Results for point defects in crystals that contain phosphorus: maximum shift of a host atom and outward shift of the neighbours

The 9 point defects in crystals that contain phosphorus in the table below were calculated with SevenNet-0 in SevenNet 0.13.0, and for each we give the maximum shift of a host atom and outward shift of the neighbours.

| crystal | crystal structure | defect | max. shift of a host atom (Å) | mean outward shift of neighbours (Å) |
|---|---|---|---|---|
| TaNbAsP | Imm2 | Ta-on-Nb antisite, cell of 36 atoms | 0.01 | -0.01 |
| Al12Sb2AsP9 | Cm | P-on-Al antisite (site 8 of 8), cell of 24 atoms | 0.05 | -0.01 |
| Ga2In2AsP3 | R3m | P-on-Ga antisite (site 1 of 2), cell of 32 atoms | 0.06 | -0.02 |
| BeCdSi2P4 | I-4 | Si-on-Be antisite, cell of 32 atoms | 0.11 | 0.11 |
| BP | wurtzite | B-on-P antisite, cell of 36 atoms | 0.13 | -0.11 |
| AlGa2P3 | I-4m2 | P vacancy (next to 2 Al and 2 Ga), cell of 29 atoms | 0.38 | -0.31 |
| In4SbAs2P | R3m | As vacancy (site 2 of 2), cell of 31 atoms | 0.46 | -0.45 |
| Al5InAs3P3 | Cm | P vacancy (site 1 of 3), cell of 23 atoms | 1.44 | -0.28 |
| In2SbP | R3m | P vacancy, cell of 27 atoms | 1.69 | -0.37 |

At the top end of the outward shift of the neighbours values sits the Si-on-Be antisite in BeCdSi2P4 with 0.11 Å. At the bottom end is the As vacancy in In4SbAs2P with -0.45 Å. Broadly, where the maximum shift of a host atom is larger, the outward shift of the neighbours is smaller. One departure concerns the Si-on-Be antisite in BeCdSi2P4 and the Ta-on-Nb antisite in TaNbAsP. With 0.11 Å, the Si-on-Be antisite in BeCdSi2P4 has a larger maximum shift of a host atom than the Ta-on-Nb antisite in TaNbAsP with 0.01 Å, but its outward shift of the neighbours is larger: 0.11 Å compared with -0.01 Å.